Reading a table of films with (0001) faces: mean nearest-neighbour distance and surface energy

For this exercise we take 9 films with (0001) faces and tabulate their mean nearest-neighbour distance and surface energy. Every value was calculated with MEAM, using LAMMPS 22 Jul 2025.

```
crystal       crystal structure    film  mean nearest-neighbour distance (Å)  surface energy (J/m²)
Fe2Ni(0001)           CdI2 type  12.1 Å                                 2.41                  2.292
Al3Ni2(0001)              P-3m1  14.8 Å                                 2.44                  1.173
CoCu2(0001)               P-3m1   6.3 Å                                 2.53                  1.241
Rh(0001)                    hcp   4.3 Å                                 2.68                  2.529
Ag(0001)                    hcp   4.7 Å                                 2.80                  0.814
Ti(0001)                    hcp   9.3 Å                                 2.86                  2.032
Li(0001)                    hcp   5.1 Å                                 2.93                  0.363
LiMg2(0001)            P6_3/mmc   7.6 Å                                 3.04                  0.716
Pb(0001)                    hcp  14.9 Å                                 3.43                  0.354
```

The highest surface energy in the table belongs to Rh(0001), at 2.529 J/m², and the lowest to Pb(0001), at 0.354 J/m². As a general tendency, where the surface energy is higher, the mean nearest-neighbour distance is smaller. Compare Rh(0001) with Al3Ni2(0001). The surface energy of Rh(0001) is higher (2.529 J/m² against 1.173 J/m²), while its mean nearest-neighbour distance is larger (2.68 Å against 2.44 Å).